## Films with (110) faces that contain tungsten: calculated work function and density of states near the Fermi level

For this numerical experiment the work function and density of states near the Fermi level of 6 films with (110) faces that contain tungsten were calculated with LDA, using VASP 6.6.1, and the results are collected in the following table. The structures used here were not relaxed in the present calculations but had previously been relaxed with PBE.

```
crystal         crystal structure                    film  work function (eV)  DOS within 0.2 eV of the Fermi level (states/eV per atom)
TiW2(110)                    C2/m                   7.8 Å                 4.2                                                      1.125
V3W2(110)                       –  11 Å, W at the surface                 5.3                                                      1.086
W(110)                        bcc                  11.3 Å                 5.0                                                      0.736
WMo(110)                CsCl type                  17.9 Å                 5.0                                                      0.657
WMoSi2Ge2(110)               P4mm                   9.3 Å                 4.6                                                      0.623
WSi2(110)                  I4/mmm                  11.4 Å                 4.6                                                      0.512
```

At the upper end of the work function values stands V3W2(110) with 5.3 eV, and at the lower end stands TiW2(110) with 4.2 eV. Comparing the density of states near the Fermi level with the work function, we find no consistent pattern in these data.